## Maximum atomic spin moment and gap between filled and empty levels of point defects in crystals that contain oxygen

Each row gives the maximum atomic spin moment and gap between filled and empty levels of one of 12 point defects in crystals that contain oxygen, as calculated with BEEF-vdW in VASP.

```
crystal  crystal structure                      defect  max. spin moment of an atom (μB)  gap between filled and empty levels (eV)
MgO              rock salt  Se-doped, cell of 54 atoms                              0.86                                      0.88
WO3                 P4/ncc  Lu-doped, cell of 32 atoms                              0.85                                      0.00
GaInO3            P6_3/mmc  Ni-doped, cell of 40 atoms                              0.75                                      0.00
Y2Si2O7               C2/m  Hf-doped, cell of 33 atoms                              0.54                                      0.21
LiTaO3                 R3c                      25% Ga                              0.52                                      0.09
LiNbO3                 R3c  As-doped, cell of 40 atoms                              0.45                                      0.00
MgAl2O4               Cmcm   P-doped, cell of 70 atoms                              0.36                                      1.18
SiO2                P3_221  Cd-doped, cell of 54 atoms                              0.33                                      0.10
LaGaO3                R-3c  Pb-doped, cell of 40 atoms                              0.26                                      0.07
HfO2                Pca2_1                       25% Y                              0.24                                      0.00
ZnSiO3                 R-3   B-doped, cell of 40 atoms                              0.19                                      0.00
TiO2              I4_1/amd   Y-doped, cell of 54 atoms                              0.16                                      0.08
```

Compare Se-doped MgO and Lu-doped WO3: maximum atomic spin moment 0.86 μB and 0.85 μB, gap between filled and empty levels 0.88 eV and 0.00 eV. Similar in one, clearly apart in the other. Sorting by maximum atomic spin moment gives no recognisable order in gap between filled and empty levels.